Listed here are 16 crystals of three elements together with their density, minimum direct gap and volume per atom. The values come from PBE calculations run in CP2K 2026.2. The column for mean atomic mass needs no calculation, since the formula determines it.

<table>
<tr><th>crystal</th><th>structure</th><th>density (g/cm³)</th><th>mean atomic mass (u)</th><th>minimum direct gap (eV)</th><th>volume per atom (Å³)</th></tr>
<tr><td>Hf4TiO10</td><td>C2/m</td><td>9.7</td><td>61.45</td><td>1.94</td><td>10.53</td></tr>
<tr><td>Pb5Te4Se</td><td>I4/mmm</td><td>7.8</td><td>162.54</td><td>0.57</td><td>34.38</td></tr>
<tr><td>ScBiO3</td><td>P3m1</td><td>7.1</td><td>60.39</td><td>1.17</td><td>14.03</td></tr>
<tr><td>Ge3Sn2Te5</td><td>C2/m</td><td>6.1</td><td>109.33</td><td>0.22</td><td>29.59</td></tr>
<tr><td>HfTi3O8</td><td>C2/m</td><td>5.6</td><td>37.51</td><td>1.87</td><td>11.14</td></tr>
<tr><td>Y4AlN5</td><td>C2/m</td><td>5.5</td><td>45.26</td><td>1.05</td><td>13.70</td></tr>
<tr><td>SiSnC</td><td>P3m1</td><td>4.9</td><td>52.94</td><td>0.17</td><td>17.83</td></tr>
<tr><td>HfSnS4</td><td>Imma</td><td>4.9</td><td>70.91</td><td>0.20</td><td>24.07</td></tr>
<tr><td>LiAgF2</td><td>I-42d</td><td>4.5</td><td>38.20</td><td>1.38</td><td>13.98</td></tr>
<tr><td>Na2HgSe2</td><td>I4/mmm</td><td>4.4</td><td>80.90</td><td>1.32</td><td>30.87</td></tr>
<tr><td>Sc2AlN3</td><td>Immm</td><td>4.2</td><td>26.49</td><td>1.62</td><td>10.57</td></tr>
<tr><td>Si7Ge8Sn</td><td>P-4m2</td><td>4.1</td><td>56.02</td><td>0.40</td><td>22.95</td></tr>
<tr><td>AlHO2</td><td>Pmn2_1</td><td>3.4</td><td>15.00</td><td>5.74</td><td>7.24</td></tr>
<tr><td>SiGeO4</td><td>P2</td><td>3.4</td><td>27.45</td><td>4.08</td><td>13.54</td></tr>
<tr><td>MgZn2S3</td><td>I-4m2</td><td>3.3</td><td>41.87</td><td>2.25</td><td>21.32</td></tr>
<tr><td>Al5GaP6</td><td>P31m</td><td>2.6</td><td>32.54</td><td>2.14</td><td>20.95</td></tr>
</table>

The volume per atom is largest for Pb5Te4Se and smallest for AlHO2, with values of 34.38 Å³ and 7.24 Å³. Crystals with a larger volume per atom tend to have a higher mean atomic mass as well. For Al5GaP6 and Hf4TiO10, the relation is reversed. The volume per atom of Al5GaP6 is larger (20.95 Å³ against 10.53 Å³), but its mean atomic mass is lower (32.54 u against 61.45 u). Of the crystals listed, 5 contain oxygen. Their mean volume per atom is 11.30 Å³, compared with 21.84 Å³ for the others. Volumes from PBE tend to be slightly larger than measured ones, which makes the densities slightly too low.